Table 1 gives calculated values of band gaps for 8 crystals that contain tungsten. The calculations used revPBE and were run in SIESTA. The crystal structures were relaxed beforehand with PBE+D3(BJ). The column of mean atomic masses is derived from the formulas, not from the calculations.

```
crystal          mean atomic mass (u)  band gap (eV)
W3MoO8 (P-6m2)                   64.6          0.345
W3MoSe12 (P4)                    99.7          0.354
WMoO4 (P-6m2)                    57.3          0.438
WMo3O8 (P-6m2)                   50.0          0.503
WTeS (R3m)                      114.5          0.530
W3MoSeS7 (P3m1)                  79.2          0.574
W3TeS5 (Cm)                      93.3          0.889
WO2 (P6_3/mmc)                   71.9          1.087
```

Within this table, the band gap and the mean atomic mass show no evident correlation. The 5 crystals that contain molybdenum have a mean band gap of 0.443 eV. The remaining crystals average 0.835 eV.

Measured band gaps are usually larger than those obtained with revPBE.